### Computed volume per atom and band gap of crystals that contain oxygen

Calculated values of volume per atom and band gap follow for 8 crystals that contain oxygen. Method: PBEsol. Program: VASP.

```
crystal	structure	volume per atom (Å³)	band gap (eV)
LaLuY2O6	Cm	13.8	3.995
Mg2Zn3Cd3O8	P3m1	13.4	0.285
TiSiO4	P2/c	9.9	2.527
InHgO2	P6_3/mmc	15.8	0.000
LuScV2O8	I-4m2	12.2	2.709
MgRe4O8	R-3m	11.1	0.000
CaTa3Pb2O9	P4/mmm	13.0	0.000
CaCuSO	Pmmm	16.0	0.000
```

In this table the volume per atom and the band gap show no clear relation.